Table of refractive index at 589 nm and density of states near the Fermi level: crystals that contain titanium

Below are refractive index at 589 nm and density of states near the Fermi level for 10 crystals that contain titanium. The values come from PBEsol calculations run in VASP.

```
crystal,refractive index at 589 nm,DOS within 0.2 eV of the Fermi level (states/eV per atom)
TiAlRu6 (Pmm2),4.217,0.960
TiAlNi6 (Pmm2),3.482,0.805
Ti2FeNiO6 (R3),3.238,0.668
Zr2HfTiN2 (Amm2),3.203,0.503
TiPbSe3 (cubic perovskite),2.615,0.489
TiAlCu6 (Pmm2),3.569,0.470
Zr2TiTaN2 (Amm2),3.356,0.438
LaTiAl2O6 (P-3m1),2.143,0.435
TiPbS3 (cubic perovskite),2.974,0.324
Ba2TiTaO6 (Fm-3m),1.748,0.221
```

As a rule, where the refractive index at 589 nm is higher, the density of states near the Fermi level is higher too. Against the trend, TiAlCu6 has a higher refractive index at 589 nm than Ti2FeNiO6, 3.569 against 3.238, and a density of states near the Fermi level that is lower, 0.470 states/eV per atom against 0.668 states/eV per atom.

Likewise, Zr2TiTaN2 does not follow the rule when set against Zr2HfTiN2. Its refractive index at 589 nm is higher (3.356 against 3.203), but its density of states near the Fermi level is lower (0.438 states/eV per atom against 0.503 states/eV per atom). Split the table into the 3 crystals that contain oxygen and the rest. The mean refractive index at 589 nm is 2.376 in the first group and 3.345 in the second. 4.217 for TiAlRu6 is the highest refractive index at 589 nm listed. The lowest is 1.748, for Ba2TiTaO6.